The table below lists the change in volume per atom and density of states near the Fermi level of 9 point defects in crystals that contain tantalum, calculated at the PBE level with VASP 6.6.1.

| crystal | crystal structure | defect | change in volume (%) | DOS within 0.4 eV of the Fermi level (states/eV per atom) |
|---|---|---|---|---|
| TaNb2V3N6 | P-6m2 | 16.7% C | 1.0 | 0.335 |
| Ta3Nb2C5 | I4/mmm | 10% B | 0.7 | 0.331 |
| TaNbN2 | P-6m2 | W-doped, cell of 32 atoms | -0.4 | 0.085 |
| Ta5NbN3 | Cm | O-doped, cell of 27 atoms | 0.2 | 0.417 |
| Ta3Al5 | Pmmm | 8.33% Zr, +1.2% biaxial strain in the (010) plane | 0.6 | 0.477 |
| ScTaInC | P-6m2 | 25% Pb | 0.5 | 0.340 |
| TaAl3 | Cu3Au type | Cu-doped, cell of 32 atoms | -0.8 | 0.545 |
| Ta | bcc | Mn-doped, cell of 32 atoms | -1.3 | 1.248 |
| HfTaSi | Fmmm | W-doped, cell of 36 atoms | -0.5 | 0.553 |

Across the table, the density of states near the Fermi level generally runs opposite to the change in volume per atom: where the change in volume per atom is larger, the density of states near the Fermi level is usually lower. Not all pairs follow the trend. For Ta3Al5 with 8.33% Zr, the change in volume per atom is larger than for W-doped TaNbN2 (0.6 % against -0.4 %), while the density of states near the Fermi level of Ta3Al5 with 8.33% Zr (0.477 states/eV per atom) is higher than that of W-doped TaNbN2 (0.085 states/eV per atom). Among the crystals in the table, TaNb2V3N6 with 16.7% C has the largest change in volume per atom (1.0 %), whereas Mn-doped Ta has the smallest (-1.3 %).